This table collects calculated band gap, surface energy and electron affinity for 10 films that contain scandium, obtained with PBEsol as implemented in Quantum ESPRESSO 7.5.

```
crystal,crystal structure,film,band gap (eV),surface energy (J/m²),electron affinity (eV)
Sc2O3(100),C2/m,11.3 Å,3.7,1.014,2.8
ScAl2Ga3N6(10-10),P31m,9.7 Å,2.3,2.069,3.7
ScAuO2(10-10),P6_3/mmc,11.2 Å,1.9,0.777,3.3
ScAlGaN3(110),I4mm,6.5 Å,1.5,1.078,2.7
ScGaN2(001),Fd-3m,10.9 Å,1.3,1.083,3.0
Sc3Ga2N5(100),C2/m,18.0 Å,0.9,2.735,3.5
Sc3AlInN5(010),Imm2,9.0 Å,0.9,1.113,3.2
Y2Sc2InN5(010),Immm,7.0 Å,0.7,1.121,3.1
Sc2Al2InN5(100),C2/m,8.8 Å,0.3,2.835,3.7
ScCoTe(110),half-Heusler,4.2 Å,0.2,1.320,3.3
```

In general, a larger electron affinity goes with a higher surface energy in this table, though not in every case. For ScAuO2(10-10) and ScGaN2(001), the tendency is reversed. Although ScAuO2(10-10) has the larger electron affinity (3.3 eV against 3.0 eV), its surface energy of 0.777 J/m² is lower than that of ScGaN2(001), 1.083 J/m². Taking only the 7 crystals that contain nitrogen, the mean surface energy comes to 1.719 J/m². The remaining crystals give 1.037 J/m².